# Calculated elastic constant C11, maximum zone-centre phonon frequency without LO shift and elastic constant C13, crystals of space group R-3m

The table lists the elastic constant C11, maximum zone-centre phonon frequency without LO shift and elastic constant C13 of 19 crystals of space group R-3m. All values were calculated with PET-OMat-S in UPET 0.3.1.

| crystal | C11 (GPa) | max. phonon at Γ, no LO shift (cm⁻¹) | C13 (GPa) |
|---|---|---|---|
| ZrTaW2Mo4 | 335.9 | 243.2 | 177.7 |
| Co2Ni4Pd | 326.1 | 290.2 | 87.3 |
| MnRu3 | 311.9 | 240.9 | 112.2 |
| V2SiC | 283.9 | 702.1 | 131.4 |
| Nb2Ni3Ag | 279.9 | 359.6 | 129.2 |
| GaInN2 | 275.3 | 530.1 | 82.7 |
| Ga2NiPt4Re | 249.9 | 224.9 | 149.7 |
| Mo2SiC | 248.4 | 612.2 | 188.9 |
| Ta6V7 | 246.2 | 332.2 | 144.5 |
| ScBN2 | 241.8 | 736.3 | 112.9 |
| Nb2Cu3Ag | 211.5 | 322.8 | 111.4 |
| CoAuSi4 | 205.3 | 345.8 | 92.2 |
| Sc4C3 | 168.9 | 585.2 | 85.4 |
| PdRuSi4 | 168.1 | 339.6 | 132.4 |
| In2Co3 | 162.1 | 248.8 | 50.6 |
| Li2NiAg4Pt | 140.6 | 331.7 | 52.1 |
| Mg4SnSe3S2 | 106.2 | 327.5 | 39.4 |
| Mg3ZnSe4 | 105.4 | 319.9 | 33.2 |
| SrZrBi2 | 66.2 | 147.1 | 43.0 |

- A higher elastic constant C13 tended to go with a higher elastic constant C11 in this table.
- PdRuSi4 and GaInN2 did not fit this. The elastic constant C13 of PdRuSi4 was higher (132.4 GPa against 82.7 GPa), but its elastic constant C11, 168.1 GPa, was lower than the 275.3 GPa of GaInN2.
- Of all entries, ZrTaW2Mo4 had the highest elastic constant C11, at 335.9 GPa, and SrZrBi2 the lowest, at 66.2 GPa.
- The elastic constant C13 was about the same for V2SiC (131.4 GPa) and PdRuSi4 (132.4 GPa), while the elastic constant C11 was not: 283.9 GPa for V2SiC, 168.1 GPa for PdRuSi4.